Calculated defect formation energy and density of states near the Fermi level of point defects in crystals that contain phosphorus

The table lists 12 point defects in crystals that contain phosphorus with their defect formation energy and density of states near the Fermi level, all calculated with PBEsol in Quantum ESPRESSO 7.5.

| crystal | crystal structure | defect | defect formation energy (eV) | DOS within 0.4 eV of the Fermi level (states/eV per atom) |
|---|---|---|---|---|
| WP | WC type | W interstitial, cell of 37 atoms | 8.6 | 0.437 |
| CaYPS | Pmmm | Y vacancy, −1.6% biaxial strain in the (100) plane, cell of 31 atoms | 7.2 | 0.224 |
| Al4In2PN5 | P3m1 | In vacancy (4-fold site), cell of 35 atoms | 5.2 | 0.233 |
| Zr6P2O | C2/m | P vacancy, cell of 26 atoms | 4.9 | 0.742 |
| TaNbAsP | Imm2 | As vacancy, cell of 35 atoms | 4.1 | 0.329 |
| Al2InPN2 | P3m1 | N vacancy (next to 3 Al and 1 In), cell of 23 atoms | 3.0 | 0.178 |
| NiMoP2 | P-3m1 | P-on-Mo antisite, +0.8% biaxial strain in the (0001) plane, cell of 36 atoms | 2.8 | 0.365 |
| AlGaSbP | R3m | Al-on-P antisite, cell of 28 atoms | 2.0 | 0.212 |
| LiFeP | P4/nmm | Li vacancy, cell of 23 atoms | 1.7 | 0.695 |
| InPt5P | P4/mmm | O interstitial, cell of 29 atoms | 1.6 | 0.323 |
| AlIn2P3 | P-3m1 | P vacancy (next to 3 Al and 3 In), cell of 23 atoms | 0.5 | 0.308 |
| Al2PN | R-3m | P-on-Al antisite, cell of 28 atoms | 0.4 | 0.195 |

No crystal here has a defect formation energy above that of the W interstitial in WP, which is 8.6 eV, and none has one below that of the P-on-Al antisite in Al2PN, which is 0.4 eV. There is no clear connection here between the density of states near the Fermi level and the defect formation energy.

The defects are neutral, and their energies are for atoms exchanged with the pure elements.